# Crystals that contain gallium: volume per atom and estimated Vickers hardness

Each of the 9 crystals that contain gallium below appears with its volume per atom and estimated Vickers hardness, computed with PET-OMAD-S+D3(BJ) in UPET.

```
crystal        structure  volume per atom (Å³)  estimated Vickers hardness (GPa)
AlGa2As2N          I-4m2                  17.9                               6.4
Al2Ga3As2P3          R3m                  20.6                               6.1
Al3GaIn2As3P3         Cm                  22.5                               5.1
GaInAs2             Pmm2                  24.6                               4.5
GaInAs2            P-4m2                  24.6                               4.3
Ga4InSb5           I-4m2                  28.6                               3.6
Al2GaInSb4            P1                  29.2                               3.9
Ga2InSb3            P3m1                  29.4                               3.5
Al2GaIn3Sb6           Cm                  30.5                               3.6
```

- Where the estimated Vickers hardness is higher, the volume per atom is in most cases smaller.
- One case against the tendency: Al2GaInSb4, with a higher estimated Vickers hardness than Ga4InSb5 (3.9 GPa against 3.6 GPa), has a volume per atom of 29.2 Å³, which is larger than the 28.6 Å³ of Ga4InSb5.
- The estimated Vickers hardness ranges from 3.5 GPa for Ga2InSb3 to 6.4 GPa for AlGa2As2N.